### Calculated formation energy, density, lattice parameter a and band gap for crystals of space group I-42m that contain sulfur

The formation energy, density, lattice parameter a and band gap given below were computed for 18 crystals of space group I-42m that contain sulfur at the PBEsol level, with VASP 6.6.1 used for all runs.

```
crystal    formation energy (eV/atom)  density (g/cm³)  a (Å)  band gap (eV)
TiAu4S4                         −0.26            8.561   5.80           0.00
AlAgHg2S4                       −0.46            5.996   5.76           0.49
HfBeAg2S4                       −0.75            5.403   5.38           1.78
Cd4TeSeS2                       −0.52            5.375   6.07           0.58
ZrHf2TiS8                       −1.31            5.305   6.09           0.60
BaAg2GeS4                       −0.80            5.058   6.73           0.50
Zn4TeSeS2                       −0.64            5.012   5.61           1.24
NiCu2SnS4                       −0.36            4.891   7.48           0.00
ZnCu2GeS4                       −0.49            4.486   5.26           0.44
AlCd2AgS4                       −0.69            4.465   5.74           1.29
Zn2GaCuS4                       −0.71            4.340   5.32           1.30
Zr3TiS8                         −1.33            4.026   6.13           0.56
TiMnCu2S4                       −0.70            4.015   5.32           0.47
NaCu2SbS4                       −0.40            3.900   5.76           0.25
Mg2GaAgS4                       −0.97            3.389   5.68           2.06
Mg2AlAgS4                       −1.10            2.997   5.66           2.34
KNa2SbS4                        −0.82            2.861   7.12           1.93
KMg2InS4                        −1.10            2.797   6.55           2.29
```

A larger band gap mostly goes together with a lower formation energy in this table. An exception is found for HfBeAg2S4 and Zr3TiS8: HfBeAg2S4 has the larger band gap of the two (1.78 eV against 0.56 eV), yet its formation energy is higher (−0.75 eV/atom against −1.33 eV/atom).

The band gaps given here were calculated with PBEsol, which typically yields values below the measured ones.